The density, maximum zone-centre phonon frequency without LO shift and volume per atom shown for these 9 crystals of four elements come from PBE+D3 calculations run in CP2K 2026.2.

| crystal | density (g/cm³) | max. phonon at Γ, no LO shift (cm⁻¹) | volume per atom (Å³) |
|---|---|---|---|
| BaGaGeH (P3m1) | 5.376 | 1104 | 21.67 |
| GaBPN (P-6m2) | 3.348 | 966 | 15.56 |
| AlB2AsP2 (P3m1) | 3.390 | 754 | 15.14 |
| AlIn3As3P (P3m1) | 4.847 | 409 | 26.86 |
| AlGaInAs3 (Cm) | 4.814 | 346 | 25.08 |
| AlGaInSb3 (Cm) | 5.035 | 305 | 31.70 |
| AlGaIn2Se6 (R3) | 5.598 | 264 | 23.74 |
| Cs2InAgBr6 (Fm-3m) | 4.630 | 163 | 34.71 |
| Cs2InAuBr6 (Fm-3m) | 5.092 | 150 | 34.47 |

Of the crystals listed, BaGaGeH has the highest maximum zone-centre phonon frequency without LO shift, at 1104 cm⁻¹, and Cs2InAuBr6 the lowest, at 150 cm⁻¹. In most cases, a crystal with a larger volume per atom has a lower maximum zone-centre phonon frequency without LO shift. BaGaGeH has a larger volume per atom than AlB2AsP2 (21.67 Å³ against 15.14 Å³). Its maximum zone-centre phonon frequency without LO shift, at 1104 cm⁻¹, is nevertheless higher than the 754 cm⁻¹ of AlB2AsP2. The tendency also fails for AlIn3As3P compared with AlGaIn2Se6. Although AlIn3As3P has a larger volume per atom, 26.86 Å³ against 23.74 Å³, its maximum zone-centre phonon frequency without LO shift is higher: 409 cm⁻¹ against 264 cm⁻¹. A mean maximum zone-centre phonon frequency without LO shift of 273 cm⁻¹ holds for the 6 crystals that contain indium, and one of 941 cm⁻¹ for the others.